Each row of the table corresponds to one of 10 point defects in crystals that contain oxygen and gives its gap between filled and empty levels and maximum atomic spin moment. The values were calculated with PBEsol using CP2K. The calculations start from crystal structures that had previously been relaxed with PBE.

| crystal | crystal structure | defect | gap between filled and empty levels (eV) | max. spin moment of an atom (μB) |
|---|---|---|---|---|
| SnSiO4 | Cmmm | Cr-doped, cell of 24 atoms | 0.1 | 2.2 |
| Mg2CdO3 | I-4m2 | 10% Cu | 0.6 | 0.7 |
| SrTi2PbO6 | Pmm2 | Ti vacancy, cell of 29 atoms | 0.0 | 0.0 |
| LaYNb2O8 | C2 | Nb interstitial, cell of 25 atoms | 0.1 | 0.5 |
| TaInSi2O8 | I-4m2 | Ti-doped, cell of 48 atoms | 0.2 | 0.9 |
| ZnCr2O4 | I4_1/amd | H-doped, cell of 28 atoms | 0.2 | 3.3 |
| Al2O3 | R-3 | Si-doped, cell of 40 atoms | 0.0 | 0.6 |
| Cr2SiO4 | Fddd | B-doped, cell of 28 atoms | 0.5 | 3.9 |
| Al2GaInO6 | R3 | Pb-doped, cell of 40 atoms | 0.0 | 0.4 |
| ZnO | P4_2/mnm | Zn vacancy, cell of 31 atoms | 0.0 | 0.3 |

Looking at the maximum atomic spin moment and the gap between filled and empty levels side by side, the two tend to increase together: a larger maximum atomic spin moment mostly comes with a larger gap between filled and empty levels. Set against Mg2CdO3 with 10% Cu, H-doped ZnCr2O4 breaks the pattern: with 3.3 μB its maximum atomic spin moment is larger than the 0.7 μB of Mg2CdO3 with 10% Cu, but with 0.2 eV its gap between filled and empty levels is smaller than the 0.6 eV of Mg2CdO3 with 10% Cu. Among the crystals listed, the largest maximum atomic spin moment belongs to B-doped Cr2SiO4 (3.9 μB) and the smallest maximum atomic spin moment to the Ti vacancy in SrTi2PbO6 (0.0 μB).